## Table: electron affinity, mean nearest-neighbour distance, minimum direct gap and ionisation energy for films that contain phosphorus

The following table gives the electron affinity, mean nearest-neighbour distance, minimum direct gap and ionisation energy of 10 films that contain phosphorus. Every value in it was calculated with PBE in the unnamed plane-wave code.

```
crystal            crystal structure                    film  electron affinity (eV)  mean nearest-neighbour distance (Å)  minimum direct gap (eV)  ionisation energy (eV)
In3As2P(110)                       –  13 Å, P at the surface                   4.494                               2.6219                    0.490                   4.984
BaCdPF(100)                   P4/nmm                  13.1 Å                   2.514                               2.6150                    1.148                   3.662
In6SbAs2P3(10-10)               P31m                  13.0 Å                   4.198                               2.6021                    0.737                   4.935
Ca4P2O(100)                   I4/mmm                   9.0 Å                   2.095                               2.5321                    0.870                   2.965
Al2GaAsP2(010)                  Imm2                  17.8 Å                   4.289                               2.3862                    1.637                   5.305
Al4GaP5(100)                    Imm2                   5.8 Å                   5.099                               2.3549                    0.642                   5.554
GaP(11-20)                  wurtzite                   7.8 Å                   3.805                               2.3430                    1.976                   5.552
BeCdSn2P4(100)                   I-4                   5.7 Å                   3.744                               2.3112                    0.992                   4.613
AgP2(001)                     P2_1/c                  18.1 Å                   4.883                               2.2901                    0.371                   5.130
Al2PN(11-20)                    P3m1                  12.2 Å                   4.178                               1.9965                    0.768                   4.946
```

If I compare two crystals from the table, the one with the higher ionisation energy more often than not has the larger electron affinity. I would point to GaP(11-20) and In3As2P(110) as a case that goes against this. Although GaP(11-20) has the higher ionisation energy (5.552 eV, compared with 4.984 eV), its electron affinity (3.805 eV) is smaller than that of In3As2P(110) (4.494 eV). The 3 crystals that contain aluminium have a mean electron affinity of 4.522 eV, the others one of 3.676 eV.